## Calculated density and volume per atom of crystals of space group R3m

In the table, 12 crystals of space group R3m are listed together with their density and volume per atom, obtained from optB88-vdW calculations performed in VASP. Unlike the other columns, the mean atomic mass is obtained directly from the composition.

| crystal | density (g/cm³) | volume per atom (Å³) | mean atomic mass (u) |
|---|---|---|---|
| MoO2 | 6.200 | 11.4 | 42.65 |
| MoS2 | 4.855 | 18.2 | 53.36 |
| B2SbAs | 5.559 | 16.3 | 54.58 |
| Ga2AsN | 5.464 | 17.4 | 57.09 |
| Ga2AsP | 4.591 | 22.2 | 61.34 |
| GaSe | 4.867 | 25.4 | 74.35 |
| TaS2 | 6.854 | 19.8 | 81.69 |
| Cd2TeS | 5.213 | 30.6 | 96.12 |
| MgHgTeSe | 5.682 | 31.5 | 107.87 |
| InCuTe2 | 5.800 | 31.0 | 108.39 |
| GeSb2Te4 | 6.109 | 32.1 | 118.08 |
| SnBiSbTe4 | 6.673 | 34.1 | 137.12 |

The volumes per atom range from 11.4 Å³ for MoO2 to 34.1 Å³ for SnBiSbTe4. In general, the mean atomic mass is higher where the volume per atom is larger. Compare MoS2 and B2SbAs: the volume per atom is larger for MoS2 (18.2 Å³ against 16.3 Å³), whereas the mean atomic mass of MoS2 is lower (53.36 u against 54.58 u). This does not follow the tendency.